# Calculated density, transverse speed of sound and shear modulus of crystals of space group Imm2

Below are 8 crystals of space group Imm2 with their density, transverse speed of sound and shear modulus. All values come from PBE calculations run in VASP.

```
crystal,density (g/cm³),transverse speed of sound (km/s),shear modulus (GPa)
TiMoP2,5.8,4.256,104.5
AlB2P3,2.7,5.877,93.8
Si2N2O,2.7,5.719,88.6
Mg6SiGeSn,2.9,3.631,38.3
Al5SbAs3P,3.5,3.295,38.2
AlGa2Sb2As,4.8,2.549,31.3
Al2GaIn2Sb5,4.9,2.235,24.5
ZnHg2Te3,6.9,1.496,15.4
```

The density mostly runs against the transverse speed of sound. A crystal whose transverse speed of sound is higher usually has a lower density. Compare TiMoP2 and Al5SbAs3P: the transverse speed of sound of TiMoP2 is higher (4.256 km/s against 3.295 km/s), while its density of 5.8 g/cm³ is higher than the 3.5 g/cm³ of Al5SbAs3P. PBE typically overestimates volumes by a small amount, so the densities it gives are slightly underestimated.